For 7 crystals of space group P4/mmm, the maximum zone-centre phonon frequency without LO shift, minimum optical phonon frequency and Young's modulus listed here come from calculations with PET-OMat-S, carried out in UPET.

```
crystal	max. phonon at Γ, no LO shift (cm⁻¹)	min. optical phonon at Γ (cm⁻¹)	Young's modulus (GPa)
Al3Rh2Ru	371.9	114.20	278
Mg2ZnPd	276.6	97.65	72
Zn5NiCu4	234.5	55.31	105
Mn3Zn2In	224.8	84.85	108
BaSrTa2O6	642.9	60.46	196
AlCo5Si4	364.9	79.31	137
Al5Ni2PtRu2	371.1	64.73	211
```

- As a rule, crystals with a higher Young's modulus here also have a higher maximum zone-centre phonon frequency without LO shift, though the pattern is not without exceptions.
- Not every crystal follows suit. Although Mn3Zn2In exceeds Mg2ZnPd in Young's modulus, with 108 GPa against 72 GPa, its maximum zone-centre phonon frequency without LO shift of 224.8 cm⁻¹ is lower than that of Mg2ZnPd, which is 276.6 cm⁻¹.
- Among the 3 entries that contain zinc, the mean Young's modulus is 95 GPa, while for the others it is 206 GPa.
- Of all the crystals listed, Al3Rh2Ru has the highest Young's modulus, namely 278 GPa, and Mg2ZnPd the lowest, namely 72 GPa.